For 11 crystals of three elements we calculated the static permittivity, shear modulus, Debye temperature and elastic constant C33 with PBEsol in VASP, and the results are in the table below.

| crystal | static relative permittivity | shear modulus (GPa) | elastic Debye temperature (K) | C33 (GPa) |
|---|---|---|---|---|
| MgCdTe2 (P-4m2) | 9.51 | 12.6 | 167 | 47.9 |
| MgZnTe2 (R3m) | 9.78 | 16.1 | 198 | 76.1 |
| MgZn2Te3 (I-4m2) | 10.30 | 18.4 | 206 | 62.9 |
| SrPH (R3m) | 13.33 | 24.9 | 334 | 63.2 |
| LaPO4 (I4_1/amd) | 10.35 | 37.7 | 395 | 314.6 |
| Hf2SN2 (P-3m1) | 22.62 | 88.4 | 411 | 281.5 |
| CuScO2 (R-3m) | 13.51 | 46.2 | 455 | 392.3 |
| Y2SO2 (P-3m1) | 13.66 | 69.8 | 490 | 208.7 |
| LiGaC (P6_3/mmc) | 129.35 | 47.6 | 493 | 58.4 |
| ScBO3 (R-3c) | 14.38 | 80.7 | 746 | 203.3 |
| ScAlO3 (P6_3/mmc) | 16.99 | 104.7 | 794 | 311.9 |

LiGaC comes out with the highest static permittivity, at 129.35, while MgCdTe2 has the lowest static permittivity, at 9.51. On the whole, the shear modulus and the static permittivity go up together: a higher shear modulus tends to come with a higher static permittivity. ScBO3 and LiGaC go the other way. Although the shear modulus of ScBO3 (80.7 GPa) is higher than that of LiGaC (47.6 GPa), the static permittivity of ScBO3 (14.38) is lower than that of LiGaC (129.35).